Density, mean nearest-neighbour distance and maximum atomic spin moment for a set of crystals that contain cobalt

For 12 crystals that contain cobalt, the density, mean nearest-neighbour distance and maximum atomic spin moment were calculated with GPAW 26.7.0 at the PBEsol level and are given in the table.

```
crystal	structure	density (g/cm³)	mean nearest-neighbour distance (Å)	max. spin moment of an atom (μB)
TiCoF6	P4/mmm	3.2	1.88	2.69
AlFeCoNi	P4mm	7.3	2.44	2.74
MnCr2CoGe2	P3m1	8.4	2.44	2.13
Fe6CoGe	P4/mmm	8.6	2.44	2.39
InCo3BiS2	R-3m	8.6	2.31	0.30
CoNi2	P-3m1	9.3	2.45	1.71
CoNiW2Si2	R-3m	10.2	2.41	0.88
CoNiRu2	Pmm2	11.1	2.52	1.30
TiTaCoRu	Pmmm	11.3	2.63	1.21
Co2ReSi	Heusler	11.7	2.48	1.00
CoNiPdPt	Pmmm	13.6	2.60	1.88
Co3Ir3W2	Amm2	18.0	2.57	0.52
```

There is a tendency for the mean nearest-neighbour distance to be larger in crystals whose density is higher. This does not hold for InCo3BiS2 and AlFeCoNi: InCo3BiS2 has the higher density of the two, 8.6 g/cm³ compared with 7.3 g/cm³, while its mean nearest-neighbour distance of 2.31 Å is smaller than the 2.44 Å of AlFeCoNi.